### Results for crystals of space group Cm: transverse speed of sound, estimated Vickers hardness and mean nearest-neighbour distance

The transverse speed of sound, estimated Vickers hardness and mean nearest-neighbour distance of 9 crystals of space group Cm were computed with PET-OMAD-S. UPET 0.3.1 was used for all runs, and the table shows the results.

| crystal | transverse speed of sound (km/s) | estimated Vickers hardness (GPa) | mean nearest-neighbour distance (Å) |
|---|---|---|---|
| GaIn3N4 | 2.9 | 8.77 | 2.052 |
| GaInN2 | 3.3 | 10.69 | 1.997 |
| GaB4P5 | 5.4 | 15.41 | 1.997 |
| Si2Sn | 2.9 | 4.88 | 2.428 |
| AlGaIn2P4 | 2.9 | 5.30 | 2.405 |
| Ge11C3 | 3.2 | 8.66 | 2.129 |
| AlGa2In2SbAs4 | 2.3 | 4.33 | 2.505 |
| AlGa3In2P6 | 3.0 | 5.71 | 2.387 |
| Ge9Sn | 2.5 | 5.20 | 2.472 |

In general, a higher estimated Vickers hardness goes with a smaller mean nearest-neighbour distance. An exception to the trend: Ge9Sn has a higher estimated Vickers hardness than Si2Sn (5.20 GPa against 4.88 GPa), but a larger mean nearest-neighbour distance (2.472 Å against 2.428 Å).